The table below lists the band gaps of 8 crystals of space group R3c, calculated with PBE in CP2K. The geometries are taken from an earlier relaxation carried out with PBEsol. No calculation lies behind the mean atomic mass, which is determined by the composition given in the formula.

```
crystal   mean atomic mass (u)  band gap (eV)
Ag3AsSe3                 90.78            0.5
CdGeSe3                  84.39            0.0
ScInO3                   41.55            2.9
GaFeO3                   34.71            0.4
NaNbO3                   32.78            2.7
ScGaO3                   32.54            3.9
TiZnO3                   32.25            2.9
ScAlO3                   23.99            4.8
```

- On the whole, the mean atomic mass runs against the band gap. Where the band gap is larger, the mean atomic mass is usually lower.
- Compare ScInO3 with NaNbO3. The former has the larger band gap, 2.9 eV against 2.7 eV, but its mean atomic mass is higher, 41.55 u against 32.78 u.
- The band gap ranges from 0.0 eV for CdGeSe3 to 4.8 eV for ScAlO3.
- Separating out the 3 crystals that contain scandium gives a mean band gap of 3.9 eV for that group and 1.3 eV for the remainder.
- Going down the group, the band gap falls without interruption, as the series ScAlO3 4.8 eV, ScGaO3 3.9 eV, ScInO3 2.9 eV shows.